Crystals that contain oxygen: calculated minimum direct gap and maximum atomic spin moment

For 7 crystals that contain oxygen, the minimum direct gap and maximum atomic spin moment were calculated with r2SCAN+rVV10, using VASP 6.6.1. The results are given in the following table. Structural relaxation had been carried out separately, with PBEsol, prior to these calculations. The column for the mean atomic mass was determined by the formula of each compound, not by the calculations.

| crystal | structure | minimum direct gap (eV) | mean atomic mass (u) | max. spin moment of an atom (μB) |
|---|---|---|---|---|
| BaFe2SnO6 | R3 | 1.442 | 46 | 3.96 |
| MnSnO3 | R-3 | 0.785 | 44 | 4.51 |
| BaTiFe2O6 | R3 | 1.501 | 39 | 3.93 |
| MnGeO3 | R-3 | 1.980 | 35 | 4.50 |
| MnO2 | rutile | 0.288 | 29 | 2.69 |
| Na2FeO3 | Cmc2_1 | 0.799 | 25 | 3.02 |
| Li2FeO3 | Cmc2_1 | 0.832 | 20 | 3.05 |

In most cases, a higher mean atomic mass was accompanied by a larger maximum atomic spin moment. This did not hold for MnO2 and Li2FeO3. The mean atomic mass of MnO2, 29 u, exceeded that of Li2FeO3, 20 u, but the maximum atomic spin moment of MnO2 was smaller, at 2.69 μB against 3.05 μB.